This table holds calculated Poisson's ratio, bulk modulus, mean nearest-neighbour distance and electronic permittivity for 6 crystals that contain calcium. The method was PBE+D3(BJ), and the program VASP.

| crystal | Poisson's ratio | bulk modulus (GPa) | mean nearest-neighbour distance (Å) | electronic relative permittivity |
|---|---|---|---|---|
| CaMgHN (I4_1md) | 0.18 | 72.6 | 2.1978 | 6.1 |
| CaMgH4O4 (C2/m) | 0.24 | 47.8 | 1.2217 | 2.7 |
| CaMg2Cl6 (C2/m) | 0.27 | 20.9 | 2.5219 | 2.9 |
| CaMgCl4 (P2/m) | 0.27 | 20.6 | 2.5501 | 2.9 |
| Ca2I3Br (P3m1) | 0.27 | 14.4 | 3.0505 | 3.7 |
| CaZnCl4 (P2/m) | 0.29 | 21.3 | 2.5213 | 3.2 |

In this table the electronic permittivity and the mean nearest-neighbour distance show no clear relation. Among these crystals the electronic permittivity is highest for CaMgHN (6.1) and lowest for CaMgH4O4 (2.7).